**Comparing heat capacity at 300 K, band gap and Young's modulus among crystals of space group Cmcm**

The table summarizes r2SCAN results from VASP 6.6.1 for the heat capacity at 300 K, band gap and Young's modulus of 10 crystals of space group Cmcm. The mean atomic mass is included for reference. It follows from the formula and is not an outcome of the calculations.

\begin{tabular}{lrrrr}
\hline
crystal & isobaric heat capacity at 300 K (J/(K·mol of atoms)) & band gap (eV) & Young's modulus (GPa) & mean atomic mass (u) \\
\hline
HfSi & 22.4 & 0.0 & 249.6 & 103.29 \\
ZrSi & 22.3 & 0.0 & 238.3 & 59.65 \\
NbSi & 22.1 & 0.0 & 270.1 & 60.50 \\
TiSi & 21.4 & 0.0 & 240.6 & 37.98 \\
Si & 19.9 & 0.7 & 131.3 & 28.09 \\
VInO4 & 18.3 & 3.5 & 117.0 & 38.29 \\
ScVO4 & 18.1 & 3.4 & 130.2 & 26.65 \\
VGaO4 & 17.9 & 3.5 & 159.3 & 30.78 \\
VAlO4 & 16.9 & 3.5 & 187.1 & 23.65 \\
MgSO4 & 15.9 & 6.6 & 140.3 & 20.06 \\
\hline
\end{tabular}

The Young's modulus spans from 117.0 GPa for VInO4 up to 270.1 GPa for NbSi. There is a general trend for the Young's modulus to be lower where the band gap is larger. VAlO4 does not fit this tendency: its band gap is larger than that of Si (3.5 eV against 0.7 eV), yet its Young's modulus is higher (187.1 GPa against 131.3 GPa). Of the crystals in the table, 5 contain oxygen. Their mean Young's modulus is 146.8 GPa, against 226.0 GPa for the others.